### Table of Young's modulus, maximum zone-centre phonon frequency without LO shift and bulk modulus for crystals of space group C2/m

We calculated the Young's modulus, maximum zone-centre phonon frequency without LO shift and bulk modulus of 9 crystals of space group C2/m with PBEsol, using the unnamed plane-wave code. The results are listed below.

\begin{tabular}{lrrr}
\hline
crystal & Young's modulus (GPa) & max. phonon at Γ, no LO shift (cm⁻¹) & bulk modulus (GPa) \\
\hline
Cs2BiSbTe4 & 38.4 & 141.5 & 27.55 \\
GaInS3 & 54.4 & 357.8 & 63.15 \\
TiMo2SnS8 & 74.0 & 384.1 & 45.67 \\
LuGaO3 & 150.8 & 712.5 & 140.36 \\
ScGaO3 & 171.2 & 722.6 & 153.51 \\
MgZn4O5 & 200.9 & 505.8 & 180.20 \\
Y2Sc2InN5 & 291.4 & 587.2 & 181.19 \\
Zr6C5 & 355.7 & 638.8 & 196.72 \\
Hf2V2CN3 & 397.5 & 734.5 & 270.73 \\
\hline
\end{tabular}

The Young's modulus and the maximum zone-centre phonon frequency without LO shift tend to rise together: a higher Young's modulus usually comes with a higher maximum zone-centre phonon frequency without LO shift. MgZn4O5 and LuGaO3 run counter to this tendency. The Young's modulus of MgZn4O5 (200.9 GPa) exceeds that of LuGaO3 (150.8 GPa), whereas the maximum zone-centre phonon frequency without LO shift of MgZn4O5 (505.8 cm⁻¹) is lower than that of LuGaO3 (712.5 cm⁻¹). Of all entries, Hf2V2CN3 has the highest maximum zone-centre phonon frequency without LO shift (734.5 cm⁻¹) and Cs2BiSbTe4 the lowest maximum zone-centre phonon frequency without LO shift (141.5 cm⁻¹). For the 3 entries that contain oxygen, the mean maximum zone-centre phonon frequency without LO shift comes to 647.0 cm⁻¹. The other entries average 474.0 cm⁻¹.